**On the minimum direct gaps of crystals that contain strontium**

For 15 crystals that contain strontium, the table gives the minimum direct gaps. The values come from calculations with HSE06, carried out in VASP 6.6.1. A separate relaxation with LDA supplied the crystal structures. No calculation enters the mean atomic mass. It is derived from the formula of each crystal.

| crystal | structure | minimum direct gap (eV) | mean atomic mass (u) |
|---|---|---|---|
| BaSrCuBrO2 | R3m | 4.1 | 66.7 |
| Sr2HfPbO6 | Amm2 | 3.0 | 65.7 |
| Sr2HfSnO6 | P4/mmm | 5.1 | 56.8 |
| SrTiSnPbO6 | I-4 | 4.5 | 55.7 |
| BaSrZrSnO6 | F-43m | 6.5 | 53.1 |
| Sr2HfTiO6 | Amm2 | 4.4 | 49.8 |
| Sr2ZrSnO6 | P4/mmm | 5.8 | 48.1 |
| Ba2SrTi3O9 | P4mm | 3.5 | 43.3 |
| SrF2 | fluorite | 9.5 | 41.9 |
| Sr2ZrTiO6 | Amm2 | 4.6 | 41.0 |
| SrTiO3 | cubic perovskite | 3.7 | 36.7 |
| SrTiO3 | P4mm | 3.7 | 36.7 |
| Sr2CaF6 | P-3m1 | 9.5 | 36.6 |
| SrSc2TiO6 | R3 | 5.2 | 32.1 |
| SrCaTi2O6 | I-42m | 3.8 | 31.9 |

In these data, the minimum direct gap and the mean atomic mass appear unrelated. Similar minimum direct gaps need not mean similar mean atomic masses. For Sr2HfSnO6 and SrSc2TiO6 the minimum direct gap is 5.1 eV and 5.2 eV, while the mean atomic mass is 56.8 u and 32.1 u.